This page collects calculated mean nearest-neighbour distance and density for 13 crystals of space group Cm that contain germanium. The calculations used GFN1-xTB as implemented in tblite. Unlike the other columns, the mean atomic mass needs no calculation and follows from the formula.

| crystal | mean nearest-neighbour distance (Å) | mean atomic mass (u) | density (g/cm³) |
|---|---|---|---|
| SiGe7Sn2 | 2.4873 | 77 | 5.1 |
| Ge11C | 2.3565 | 68 | 5.0 |
| SiGe8Sn | 2.4901 | 73 | 4.9 |
| SiGeSn | 2.4717 | 73 | 4.7 |
| SiGe9 | 2.4960 | 68 | 4.7 |
| Si3GeSn3 | 2.4847 | 73 | 4.6 |
| GeC7 | 1.5954 | 20 | 4.5 |
| Si4GeSnC6 | 1.9290 | 31 | 4.4 |
| Si5Ge3Sn4 | 2.4689 | 69 | 4.3 |
| Si7GeSn4 | 2.4566 | 62 | 4.1 |
| Si4Ge3Sn | 2.4461 | 56 | 3.9 |
| Si8GeSn2C | 2.3019 | 46 | 3.4 |
| Si5Ge3 | 2.4355 | 45 | 3.1 |

The mean atomic mass mostly follows the mean nearest-neighbour distance. A crystal whose mean nearest-neighbour distance is larger usually also has a higher mean atomic mass. SiGe9 goes against this tendency. Its mean nearest-neighbour distance is larger than that of SiGeSn (2.4960 Å against 2.4717 Å), yet its mean atomic mass is lower (68 u against 73 u).